## Outward shift of the neighbours, maximum shift of a host atom and defect formation energy of tungsten vacancies

The table lists outward shift of the neighbours, maximum shift of a host atom and defect formation energy for 9 tungsten vacancies. All values were calculated with PBEsol in VASP.

\begin{tabular}{lrrrrr}
\hline
crystal & crystal structure & defect & mean outward shift of neighbours (Å) & max. shift of a host atom (Å) & defect formation energy (eV) \\
\hline
W & bcc & W vacancy, cell of 31 atoms & -0.03 & 0.0 & 3.549 \\
WSi2 & Immm & W vacancy, −0.5\% biaxial strain in the (100) plane, cell of 26 atoms & -0.03 & 0.0 & 2.041 \\
WMoC & P3m1 & W vacancy, cell of 26 atoms & -0.06 & 0.1 & 2.320 \\
WSiC2 & R3m & W vacancy, cell of 27 atoms & 0.04 & 0.1 & 2.934 \\
Ta2NbWC4 & P3m1 & W vacancy, cell of 31 atoms & 0.03 & 0.2 & 3.894 \\
CrWO4 & P-42\_1m & W vacancy, cell of 23 atoms & 0.10 & 0.3 & 4.700 \\
HfWO4 & P4/mmm & W vacancy, cell of 23 atoms & 0.27 & 0.3 & -1.007 \\
Al5NiW2 & P4/mmm & W vacancy (next to 12 Al), cell of 31 atoms & 0.05 & 0.5 & 0.185 \\
CsW3O9 & P6/mmm & W vacancy, cell of 25 atoms & 0.39 & 0.8 & 15.911 \\
\hline
\end{tabular}

The W vacancy in CsW3O9 and the W vacancy in HfWO4 mark the two ends of the range in defect formation energy, with 15.911 eV and -1.007 eV. No clear trend links outward shift of the neighbours to defect formation energy in this set. The energies assume neutral defects and atoms exchanged with the pure elements.